# Point defects in crystals that contain platinum and their distance to the site's neighbours and change in volume per atom

We calculated the distance to the site's neighbours and change in volume per atom of 16 point defects in crystals that contain platinum with PBEsol, using VASP, and the results are listed below.

```
crystal     crystal structure                                           defect  mean distance to neighbours (Å)  change in volume (%)
BaPtSi3                  I4mm                       Sr-doped, cell of 25 atoms                            3.317                  -1.0
PrInPt4                 F-43m                       Pb-doped, cell of 24 atoms                            3.194                   0.7
PtTe                NiAs type                       Sb-doped, cell of 32 atoms                            2.963                   2.5
Pt7Sb                   Fm-3m                                           25% In                            2.802                  -0.3
Ag2Pt2WMo3                 Pm                                           25% Mg                            2.796                   0.2
PdPt                   P4/mmm  25% Pb, −0.5% biaxial strain in the (001) plane                            2.791                   4.5
Au3Pt4                   R-3m                                           25% Pd                            2.790                  -0.4
AlPt3                  P4/mbm                                           25% Sn                            2.781                   2.6
MnPtSb           half-Heusler                                         12.5% Zn                            2.698                   1.1
AlPt                    P2_13                       Ag-doped, cell of 32 atoms                            2.674                   0.6
CoCuPt                   P3m1                                         11.1% Ag                            2.671                   1.4
BaPtP                   P2_13                                         12.5% Te                            2.671                   3.4
FeNiPt                   P3m1                                         11.1% Ga                            2.633                  -0.6
CoPt                   P4/mmm                                         6.25% Ir                            2.616                  -0.2
PtO                  P4_2/mmc                       Cu-doped, cell of 32 atoms                            2.019                  -1.0
PtGeO3                     Cc                                           25% Ga                            2.011                  -0.6
```

In this table there is no clear relation between change in volume per atom and distance to the site's neighbours.